### Oxygen vacancies: maximum gap near the Fermi level and defect formation energy

The table below lists maximum gap near the Fermi level and defect formation energy for 10 oxygen vacancies. All values were calculated at the PBE level with GPAW.

| crystal | crystal structure | defect | max. gap near the Fermi level (eV) | defect formation energy (eV) |
|---|---|---|---|---|
| MgZnSn2O6 | R3 | O vacancy (site 1 of 2), cell of 39 atoms | 1.5 | 3.720 |
| Mg3ZnO4 | P4/mmm | O vacancy (site 3 of 3), +1.6% biaxial strain in the (001) plane, cell of 31 atoms | 2.0 | 5.234 |
| Cs2HgO2 | I4/mmm | O vacancy, −2% biaxial strain in the (001) plane, cell of 24 atoms | 1.5 | 2.072 |
| MgO | wurtzite | O vacancy, cell of 35 atoms | 2.2 | 0.840 |
| Y2TaNbO8 | P2 | O vacancy (site 3 of 4), cell of 23 atoms | 2.6 | 6.414 |
| NaO | P-62m | O vacancy (site 1 of 2), cell of 35 atoms | 2.0 | -0.998 |
| TaNO | P2_1/c | O vacancy, cell of 23 atoms | 1.3 | 5.268 |
| MgZn5O6 | P3m1 | O vacancy (site 3 of 6), cell of 35 atoms | 0.6 | 5.213 |
| Ta2O5 | Pbam | O vacancy (site 2 of 3), cell of 27 atoms | 2.2 | 5.896 |
| HfTiSi2O8 | Cmmm | O vacancy (next to 1 Hf, 1 O and 2 Si), cell of 23 atoms | 1.8 | 4.517 |

No clear dependence of the defect formation energy on the maximum gap near the Fermi level can be read from the table.

The defects carry no charge, and the atoms added or removed are exchanged with the pure elements.